**Basal-plane phonon-limited resistivity at 300 K and volume per atom for a set of crystals of space group P-4m2**

The table below lists the basal-plane phonon-limited resistivity at 300 K and volume per atom of 10 crystals of space group P-4m2, calculated with r2SCAN in the unnamed code.

\begin{tabular}{lrr}
\hline
crystal & basal-plane phonon-limited resistivity at 300 K (μΩ cm) & volume per atom (Å³) \\
\hline
TiAl2W5 & 96.4 & 15.411 \\
Ti2Al2Cu2PdPt & 75.5 & 14.257 \\
Zr2CuSb3 & 29.3 & 22.177 \\
Zr2PdSb3 & 27.8 & 22.541 \\
VAl2Mo5 & 27.6 & 14.874 \\
NbAl2W5 & 25.5 & 15.632 \\
Al2W5Mo & 23.5 & 15.319 \\
Zr2AlSb3 & 22.0 & 22.724 \\
Al2RuMo5 & 20.5 & 14.909 \\
ZrTaC2 & 17.5 & 15.111 \\
\hline
\end{tabular}

In this set, knowing the volume per atom of a crystal says little about its basal-plane phonon-limited resistivity at 300 K.